Computed mean nearest-neighbour distance and density for crystals of space group Pmn2_1

Collected here are the mean nearest-neighbour distance and density of 12 crystals of space group Pmn2_1. None of the values is taken from experiment, since each was obtained in an r2SCAN calculation with VASP.

```
crystal,mean nearest-neighbour distance (Å),density (g/cm³)
AlSbAs2,2.5016,4.29
SiGe2,2.4101,4.39
GaInP2,2.4022,4.48
MnNF,1.8938,4.88
Cu2HgSiS4,2.2318,5.23
CdSnSb2,2.7996,5.59
VWO5,1.7852,5.79
Bi2Se2IBr,2.8603,6.49
NiPdSi2,2.3389,6.84
Ni4SiGe3,2.3088,7.71
Pd2GeSn,2.5789,9.43
InCuAg2,2.8234,9.67
```

At the upper end of the density values stands InCuAg2 with 9.67 g/cm³, and at the lower end stands AlSbAs2 with 4.29 g/cm³. In the present set, the mean nearest-neighbour distance varies without any clear dependence on the density.